The table below lists the Fermi velocity and density of states near the Fermi level of 12 crystals that contain tellurium, calculated with LDA in SIESTA. Before these calculations, all structures were relaxed using PBE+D3(BJ). Unlike the other columns, the mean atomic mass is taken from the formula rather than calculated.

| crystal | structure | mean Fermi velocity (×10⁵ m/s) | DOS within 0.2 eV of the Fermi level (states/eV per atom) | mean atomic mass (u) |
|---|---|---|---|---|
| BiTe | P6_3/mmc | 4.7 | 0.82 | 168.3 |
| BiTe | rock salt | 12.3 | 0.78 | 168.3 |
| VTeSe | P3m1 | 2.9 | 0.67 | 85.8 |
| TaTe2 | R-3m | 5.0 | 0.64 | 145.4 |
| BiTe | R-3m | 12.1 | 0.60 | 168.3 |
| NiTeSe | P3m1 | 5.6 | 0.48 | 88.4 |
| Cu2TeSe | Pmm2 | 5.3 | 0.44 | 83.4 |
| HfTe2 | CdI2 type | 5.2 | 0.30 | 144.6 |
| ZrTeSe | P3m1 | 4.2 | 0.25 | 99.3 |
| HfTeS | P3m1 | 4.0 | 0.24 | 112.7 |
| HfTeSe | P3m1 | 4.2 | 0.22 | 128.4 |
| BeSiTeC | R3m | 6.0 | 0.18 | 44.2 |

Fermi velocity and mean atomic mass do not appear to be related in any clear way here. For Cu2TeSe and HfTe2, Fermi velocity is almost identical at 5.3 ×10⁵ m/s and 5.2 ×10⁵ m/s, whereas mean atomic mass differs clearly, at 83.4 u and 144.6 u.